## Films that contain indium, with calculated surface energy and mean nearest-neighbour distance

This page collects calculated values of surface energy and mean nearest-neighbour distance for 8 films that contain indium. All calculations were carried out in UPET with PET-OMat-S.

| crystal | crystal structure | film | surface energy (J/m²) | mean nearest-neighbour distance (Å) |
|---|---|---|---|---|
| InCuAgPd(11-20) | P3m1 | 6.1 Å | 0.69 | 2.607 |
| AlIn4As3P2(11-20) | R3m | 4.2 Å | 0.40 | 2.507 |
| InP(001) | rock salt | 10.9 Å | 0.30 | 2.703 |
| ScInS3(10-10) | P6_3/mmc | 14.4 Å | 0.41 | 2.528 |
| In2AsN(11-20) | P3m1 | 5.8 Å | 0.37 | 2.264 |
| Ga4InP5(11-20) | R3m | 3.9 Å | 0.53 | 2.337 |
| In5AsP4(11-20) | R3m | 4.2 Å | 0.44 | 2.532 |
| In5SbP4(100) | I-4m2 | 6.4 Å | 0.53 | 2.603 |

Of all entries, InP(001) shows the largest mean nearest-neighbour distance (2.703 Å). At the other end stands In2AsN(11-20), with 2.264 Å. No clear relation between the mean nearest-neighbour distance and the surface energy is apparent in this table. InCuAgPd(11-20) and In5SbP4(100) have nearly the same mean nearest-neighbour distance (2.607 Å and 2.603 Å) but clearly different surface energies (0.69 J/m² and 0.53 J/m²).